**Computed values for crystals that contain oxygen: formation energy and band gap**

I calculated the formation energy and band gap of 12 crystals that contain oxygen with PBEsol, using Quantum ESPRESSO, and put the results in the table below. I didn't compute the mean atomic mass. It is simply worked out from the formula.

```
crystal,structure,formation energy (eV/atom),band gap (eV),mean atomic mass (u)
Si6GeCO16,P-4,-2.47,5.311,21.2
SiGeO4,P321,-2.25,3.821,27.5
Cr2MoO9,Cmmm,-1.52,0.000,28.7
Li3TaCo2O6,C2/m,-1.85,0.000,34.6
SrCu2O3,Pmmn,-1.38,0.000,43.8
TiWO5,C2,-2.56,2.217,44.5
WSiO4,I4_1md,-2.18,0.254,46.0
GeSn3O8,Pmm2,-1.71,0.815,46.4
LaCoO3,R-3c,-2.34,0.000,49.2
CaLa2HfO6,P2_1/c,-3.50,4.529,59.2
ScBiO3,Pnma,-2.42,2.788,60.4
HfNbPb2O6,P4/mmm,-2.30,0.000,78.2
```

SrCu2O3 has the highest formation energy in the table at -1.38 eV/atom, and CaLa2HfO6 has the lowest formation energy at -3.50 eV/atom. Crystals with a larger band gap mostly have a lower formation energy, though not in every case. I'd point to GeSn3O8 and LaCoO3 as one exception. The band gap is 0.815 eV for GeSn3O8 and 0.000 eV for LaCoO3, while the formation energy is -1.71 eV/atom for GeSn3O8 and -2.34 eV/atom for LaCoO3, so the formation energy of GeSn3O8 is higher despite its larger band gap. I also see this with SiGeO4 compared to TiWO5. The band gap of SiGeO4 is larger, 3.821 eV against 2.217 eV, while its formation energy is higher, -2.25 eV/atom against -2.56 eV/atom.